For 7 crystals that contain yttrium, the band gap, volume per atom and density were calculated with PBE. The calculations were run in VASP 6.6.1, and the results are collected in the table. Mean atomic masses are taken from the formulas and are not results of the calculations.

| crystal | band gap (eV) | volume per atom (Å³) | mean atomic mass (u) | density (g/cm³) |
|---|---|---|---|---|
| NaYS2 (R-3m) | 2.312 | 22.94 | 44 | 3.18 |
| LaYAl2O6 (P-3m1) | 3.409 | 12.86 | 38 | 4.88 |
| Y5GaN6 (Cm) | 1.008 | 16.51 | 50 | 5.02 |
| YTiO3 (R-3c) | 0.000 | 11.77 | 37 | 5.21 |
| LiY3Cd2Pd2 (R-3m) | 0.000 | 24.06 | 89 | 6.14 |
| GdY2SbC (P4/mmm) | 0.000 | 23.44 | 94 | 6.64 |
| YBiO3 (P3m1) | 2.381 | 14.86 | 69 | 7.73 |

Among the listed crystals, the volume per atom is largest for LiY3Cd2Pd2, at 24.06 Å³, and smallest for YTiO3, at 11.77 Å³. In general, the volume per atom is larger where the mean atomic mass is higher. YBiO3 and NaYS2 go against this. Although the mean atomic mass of YBiO3 (69 u) is higher than that of NaYS2 (44 u), a smaller volume per atom is obtained for YBiO3: 14.86 Å³ against 22.94 Å³.

Volumes calculated with PBE are usually slightly larger than measured, which makes the densities slightly too low.